For 9 crystals of space group Cmmm that contain fluorine, we calculated the mean nearest-neighbour distance, band gap and lattice parameter b. The calculations used PBE and were carried out in SIESTA 5.4.2.

```
crystal   mean nearest-neighbour distance (Å)  band gap (eV)   b (Å)
MgNiF4                                 2.0171          1.356  6.6512
K2YTe2F                                2.8515          0.903  9.1575
Na2YTe2F                               2.7410          0.866  9.1841
LiFeF4                                 1.9629          0.807  6.8416
Rb2YTe2F                               2.8983          0.765  9.1989
Li2YTe2F                               2.6454          0.489  9.3059
GaCuF4                                 1.9885          0.000  7.4329
MgFeF4                                 2.0370          0.000  6.8823
MgPdF4                                 2.0613          0.000  6.7735
```

The lattice parameter b spans a range from 6.6512 Å for MgNiF4 to 9.3059 Å for Li2YTe2F. Look down the table, and a pattern appears. A larger lattice parameter b generally goes with a larger mean nearest-neighbour distance. The tendency does not hold for GaCuF4 and MgPdF4. Of the two, GaCuF4 has the larger lattice parameter b, at 7.4329 Å compared with 6.7735 Å. But its mean nearest-neighbour distance of 1.9885 Å is smaller than the 2.0613 Å of MgPdF4. Look at Li2YTe2F 9.3059 Å, Na2YTe2F 9.1841 Å, K2YTe2F 9.1575 Å, Rb2YTe2F 9.1989 Å. Here one element steps down its group of the periodic table, but the lattice parameter b does not change in a single direction.